### Crystals that contain calcium, calculated band gap and density

8 crystals that contain calcium. Columns: band gap and density. Values calculated with TPSS, run in VASP 6.6.1. Note on mean atomic mass: derived from the formula only.

```
crystal	structure	band gap (eV)	mean atomic mass (u)	density (g/cm³)
Ca2NCl	R-3m	2.40	32.40	2.8
CaTiO3	cubic perovskite	1.96	27.19	3.9
Ca2Sn	antifluorite	0.60	66.29	3.0
SrCaZn5Ni5	Cmm2	0.00	62.34	6.8
Ba2CaN2	I4/mmm	0.00	68.55	4.4
CaZrAs2	R-3m	0.00	70.29	5.1
CaGa2	cubic Laves	0.00	59.84	4.9
Ca3GaO	Pm-3m	0.00	41.19	3.1
```

Range of density: from 2.8 g/cm³ for Ca2NCl to 6.8 g/cm³ for SrCaZn5Ni5. Where the density is higher, the band gap is mostly smaller. Exception: CaTiO3 has the higher density (3.9 g/cm³ vs 3.0 g/cm³ for Ca2Sn), but its band gap is larger (1.96 eV vs 0.60 eV).